### Crystals of three elements: calculated formation energy, volume per atom and density

Here I report calculated formation energy, volume per atom and density for 13 crystals of three elements. All values come from PET-OMAD-S calculations carried out in UPET.

```
crystal            formation energy (eV/atom)  volume per atom (Å³)  density (g/cm³)
TaWC (P3m1)                            -0.374                 12.92             16.1
WMo3Si8 (Immm)                         -0.561                 13.30              7.2
Cu3AgPt (R3m)                          -0.001                 13.35             12.3
W4Si3Ge5 (Imm2)                        -0.168                 14.33             11.4
ScInN2 (Pna2_1)                        -0.892                 14.79              5.3
Nb2WMo (Cmm2)                          -0.024                 16.46             11.7
MgScGe (P6_3/mmc)                      -0.495                 18.53              4.2
AgAu2Sn (Cmcm)                         -0.073                 18.53             13.9
Mg8Si3Ge (Pm-3m)                       -0.193                 21.15              2.3
La4P3N (Pm-3m)                         -1.216                 25.03              5.5
ScInSe2 (I4/mcm)                       -0.997                 25.81              5.1
Li3NbS4 (P-43m)                        -1.123                 27.32              1.8
Na6ZnSn2 (C2/m)                        -0.166                 27.76              2.9
```

The density ranges from 1.8 g/cm³ for Li3NbS4 to 16.1 g/cm³ for TaWC. In general, the volume per atom is smaller where the density is higher, although the trend is not strict. Compare AgAu2Sn and WMo3Si8. The density of AgAu2Sn is higher (13.9 g/cm³ against 7.2 g/cm³), but its volume per atom is larger (18.53 Å³ against 13.30 Å³), contrary to the tendency. Density is the mean atomic mass divided by the volume per atom. Thus AgAu2Sn, with a mean atomic mass of 155.1 u against 58.0 u for WMo3Si8, ends up denser although it has the larger volume per atom.